Films with (001) faces and their band gap, ionisation energy and electron affinity

Each row is one of 9 films with (001) faces, and the columns give its band gap, ionisation energy and electron affinity as calculated with PBE using VASP. The crystal structures were relaxed beforehand with another method, r2SCAN.

```
crystal         crystal structure             film  band gap (eV)  ionisation energy (eV)  electron affinity (eV)
YSc4N5(001)                  I4/m            9.1 Å           0.17                    3.35                     3.2
InI(001)                     Cmcm            9.3 Å           1.81                    5.23                     3.4
Si(001)                   diamond  5.4 Å, H-capped           2.01                    5.38                     3.4
ZrHfO4(001)               P-42_1m            6.4 Å           3.99                    6.28                     2.3
SiO2(001)                  rutile            4.0 Å           2.12                    6.89                     4.8
Sc2TaNbO8(001)               Immm           10.3 Å           2.03                    6.96                     4.9
ZrO2(001)                  P2_1/c            7.8 Å           3.86                    7.09                     3.2
HfO2(001)                    Pbca            5.1 Å           3.27                    7.30                     4.0
LuVO4(001)                 I4_1/a            8.2 Å           2.57                    7.38                     4.8
```

In most cases a crystal with a higher ionisation energy than another also has a larger band gap. ZrHfO4(001) and LuVO4(001) break the rule: LuVO4(001) has a higher ionisation energy (7.38 eV against 6.28 eV) and still a smaller band gap (2.57 eV against 3.99 eV). Mean band gap: 2.97 eV for the 6 crystals that contain oxygen, 1.33 eV for all others.